Overview of work function, maximum atomic spin moment, density of states near the Fermi level and surface energy in films with (001) faces

Below are the work function, maximum atomic spin moment, density of states near the Fermi level and surface energy of 7 films with (001) faces. All values were calculated with PBE using GPAW.

```
crystal,crystal structure,film,work function (eV),max. spin moment of an atom (μB),DOS within 0.2 eV of the Fermi level (states/eV per atom),surface energy (J/m²)
MnTe2(001),Fd-3m,8.2 Å,4.89,3.3,0.417,0.318
Cr3S4(001),C2/m,16.2 Å,5.16,3.0,0.412,1.211
MnS2(001),Pa-3,8.3 Å,4.82,2.9,0.531,0.775
Co(001),fcc,14.1 Å,4.62,1.9,1.159,2.520
FeB(001),Cmcm,10.3 Å,4.96,1.8,0.759,3.021
VO2(001),rutile,7.1 Å,4.88,1.0,0.450,1.250
Sr2VO4(001),I4/mmm,19.1 Å,1.90,0.8,0.361,0.601
```

Density of states near the Fermi level ranges from 0.361 states/eV per atom for Sr2VO4(001) to 1.159 states/eV per atom for Co(001). As a rule, a higher density of states near the Fermi level goes with a higher surface energy in this table, though not in every case. Not every pair follows this. For MnTe2(001), the density of states near the Fermi level is higher than for Cr3S4(001) (0.417 states/eV per atom against 0.412 states/eV per atom), but the surface energy is lower (0.318 J/m² against 1.211 J/m²).